Below are 12 crystals of space group P4mm. Their maximum zone-centre phonon frequency without LO shift, mean nearest-neighbour distance and formation energy come from calculations with PBEsol, run in VASP 6.6.1.

```
crystal    max. phonon at Γ, no LO shift (cm⁻¹)  mean nearest-neighbour distance (Å)  formation energy (eV/atom)
MgZnO2                                   613.18                                 2.11                       −2.11
Al3NiPtIr                                404.25                                 2.55                       −0.85
NiCuIrRu                                 265.07                                 2.53                        0.06
AlGaAu                                   345.50                                 2.55                       −0.19
CaHfPb2O6                                723.83                                 2.14                       −2.16
Al3NiPtRh                                374.24                                 2.54                       −0.90
CsKHCl                                   534.53                                 2.88                       −1.07
InTlBrCl                                 137.15                                 3.28                       −0.82
TiVMnFe                                  390.57                                 2.47                       −0.36
Y2ScAlN4                                 786.10                                 2.12                       −1.62
MnCdCoSi                                 385.08                                 2.45                       −0.19
SrTi2PbO6                                774.06                                 2.04                       −2.85
```

Most crystals with a higher maximum zone-centre phonon frequency without LO shift have a lower formation energy. This is a tendency, not a strict rule. Not every pair fits. Compare MnCdCoSi (maximum zone-centre phonon frequency without LO shift 385.08 cm⁻¹, formation energy −0.19 eV/atom) with InTlBrCl (maximum zone-centre phonon frequency without LO shift 137.15 cm⁻¹, formation energy −0.82 eV/atom). The maximum zone-centre phonon frequency without LO shift is higher for MnCdCoSi, and yet the formation energy is higher.